Crystals of space group P3m1 compared by minimum optical phonon frequency, elastic constant C44, maximum zone-centre phonon frequency without LO shift and Poisson's ratio

The table lists the minimum optical phonon frequency, elastic constant C44, maximum zone-centre phonon frequency without LO shift and Poisson's ratio of 11 crystals of space group P3m1, which we calculate with PET-OMAD-S in UPET.

```
crystal	min. optical phonon at Γ (cm⁻¹)	C44 (GPa)	max. phonon at Γ, no LO shift (cm⁻¹)	Poisson's ratio
Si3Ge3PbC	48.2	36.47	711.3	0.254
Sc3GaIn4N8	40.2	47.12	641.8	0.340
TaSi3Ge3C	51.1	35.70	635.3	0.310
Zr2HfCN2	123.9	176.31	602.0	0.238
SiGe11	39.5	37.71	379.4	0.236
GaIn2P3	49.2	29.55	350.1	0.289
ZnCd2TeS2	33.1	16.61	301.9	0.346
MgCd3TeSe3	26.4	11.58	298.6	0.366
ZnCd3Hg2Se5S	17.2	13.71	278.2	0.371
HgPd5	20.3	35.91	227.9	0.410
In4SbAs3	29.6	19.20	210.2	0.308
```

A higher maximum zone-centre phonon frequency without LO shift largely goes together with a higher minimum optical phonon frequency, though not for every pair of crystals. The tendency does not hold for Si3Ge3PbC and Zr2HfCN2. With a maximum zone-centre phonon frequency without LO shift of 711.3 cm⁻¹, Si3Ge3PbC exceeds Zr2HfCN2 (602.0 cm⁻¹) in this respect, but its minimum optical phonon frequency of 48.2 cm⁻¹ is lower than that of Zr2HfCN2, which is 123.9 cm⁻¹.

Sc3GaIn4N8 and GaIn2P3 form a further counterexample. Although Sc3GaIn4N8 has the higher maximum zone-centre phonon frequency without LO shift (641.8 cm⁻¹ versus 350.1 cm⁻¹), it has a lower minimum optical phonon frequency, with 40.2 cm⁻¹ against 49.2 cm⁻¹ for GaIn2P3. Averaged over the 3 crystals that contain carbon, the minimum optical phonon frequency is 74.4 cm⁻¹, compared with 31.9 cm⁻¹ for the rest.